We calculated the transverse speed of sound and mean nearest-neighbour distance of 14 crystals of space group P-43m with MACE-MPA-0. The calculations used MACE. The table gives the results.

| crystal | transverse speed of sound (km/s) | mean nearest-neighbour distance (Å) |
|---|---|---|
| Ge7Sn | 2.49 | 2.507 |
| Be3CuS4 | 3.27 | 2.144 |
| Ga3In5Ni4 | 1.94 | 2.607 |
| In4PN3 | 2.47 | 2.244 |
| SiC7 | 7.80 | 1.630 |
| Mg3CdO4 | 3.05 | 2.031 |
| LaZn3O4 | 1.78 | 2.107 |
| Ti4Pt4Si3Ge | 2.60 | 2.553 |
| NaSrIn3P4 | 1.66 | 2.666 |
| Si5Ge3 | 3.57 | 2.391 |
| Mg3Sb2P4 | 2.07 | 2.646 |
| Ga3In5Pd4 | 1.45 | 2.720 |
| Ga3In5Pt4 | 1.34 | 2.720 |
| Ge4SnPb3 | 1.36 | 2.708 |

For transverse speed of sound, SiC7 stands at the top with 7.80 km/s. Ga3In5Pt4 stands at the bottom with 1.34 km/s. In most cases, a larger mean nearest-neighbour distance goes with a lower transverse speed of sound. Compare Ti4Pt4Si3Ge with LaZn3O4. The mean nearest-neighbour distance of Ti4Pt4Si3Ge is larger, at 2.553 Å against 2.107 Å. But its transverse speed of sound is higher, at 2.60 km/s against 1.78 km/s. In the series Ga3In5Ni4 1.94 km/s, Ga3In5Pd4 1.45 km/s, Ga3In5Pt4 1.34 km/s, one element moves down its group. The transverse speed of sound falls at each step.